## Table of effective electron mass and band gap for a set of crystals that contain tin

Listed below are the effective electron mass and band gap of 7 crystals that contain tin. All values are calculated, with rSCAN as the method and VASP 6.6.1 as the program.

| crystal | structure | electron mass (mₑ) | band gap (eV) |
|---|---|---|---|
| ZrSnO4 | Pnc2 | 0.6 | 3.791 |
| Sr2HfSnO6 | I4/m | 0.4 | 4.963 |
| Sn3N4 | P6_3/m | 0.1 | 0.550 |
| SrSn3Te4 | Pm-3m | 0.1 | 0.365 |
| GeSn3O8 | P2 | 0.2 | 2.045 |
| ZrSnPb2O6 | Fm-3m | 0.3 | 3.026 |
| GeSnSeS3 | P1 | 0.4 | 2.307 |

The largest band gap in the table belongs to Sr2HfSnO6 (4.963 eV), the smallest to SrSn3Te4 (0.365 eV). The table shows a tendency for effective electron mass and band gap to increase together, though not without exceptions. One departure from the trend concerns ZrSnO4 and Sr2HfSnO6. With an effective electron mass of 0.6 mₑ, ZrSnO4 lies above Sr2HfSnO6 at 0.4 mₑ, but its band gap, 3.791 eV, is smaller than that of Sr2HfSnO6, 4.963 eV.